## Distance to the site's neighbours, density of states near the Fermi level and change in volume per atom of point defects in crystals that contain zirconium

The table lists the distance to the site's neighbours, density of states near the Fermi level and change in volume per atom of 17 point defects in crystals that contain zirconium. The values were calculated with r2SCAN in VASP.

```
crystal	crystal structure	defect	mean distance to neighbours (Å)	DOS within 0.4 eV of the Fermi level (states/eV per atom)	change in volume (%)
Zr2Ag	I4/mmm	11.1% In	3.135	0.720	1.09
ZrZn2	cubic Laves	Nb-doped, cell of 24 atoms	3.033	0.915	-1.32
Zr2TiPtSi4	Pm	12.5% Nb	3.018	0.481	-0.54
ZrRuP	Pnma	25% Hf	2.847	0.506	-0.65
ZrAl3	I4/mmm	W-doped, cell of 32 atoms	2.842	0.283	-2.01
Zr2Fe	I4/mcm	25% Mn	2.738	1.049	0.31
ZrMo2	cubic Laves	Ni-doped, cell of 24 atoms	2.657	0.705	-1.27
ZrCuSi2	P4/nmm	Au-doped, cell of 32 atoms	2.575	0.348	1.39
ZrHf4N5	I4/m	6.67% Cl	2.522	0.316	3.34
ZrHf2C3	P-3m1	Cl-doped, cell of 24 atoms	2.521	0.166	3.05
Zr8N5	P-4m2	6.25% Sn	2.467	0.463	1.04
ZrHfTiN3	Imm2	S-doped, cell of 30 atoms	2.461	0.387	3.45
Zr6CN5	Cmmm	10% O	2.369	0.312	0.08
ZrHf2CN2	I4mm	10% Ti	2.276	0.239	-0.81
Zr3Hf5N8	P2/m	12.5% C	2.264	0.265	1.09
ZrMoN2	P-6m2	25% W	2.103	0.387	0.09
ZrHfAl4C5	R3m	20% N	2.043	0.079	-2.69
```

The smallest distance to the site's neighbours is found for ZrHfAl4C5 with 20% N, with 2.043 Å. The largest is found for Zr2Ag with 11.1% In, with 3.135 Å. Crystals with a larger distance to the site's neighbours mostly have a higher density of states near the Fermi level as well. W-doped ZrAl3 and Zr8N5 with 6.25% Sn are an exception. W-doped ZrAl3 has the larger distance to the site's neighbours (2.842 Å against 2.467 Å). Yet its density of states near the Fermi level is lower, at 0.283 states/eV per atom against 0.463 states/eV per atom. The mean distance to the site's neighbours is 2.352 Å for the 7 crystals that contain nitrogen. It is 2.741 Å for the rest. Nb-doped ZrZn2 and Zr2TiPtSi4 with 12.5% Nb show how the density of states near the Fermi level can differ at a similar distance to the site's neighbours. The distance to the site's neighbours is 3.033 Å and 3.018 Å. The density of states near the Fermi level is 0.915 states/eV per atom and 0.481 states/eV per atom.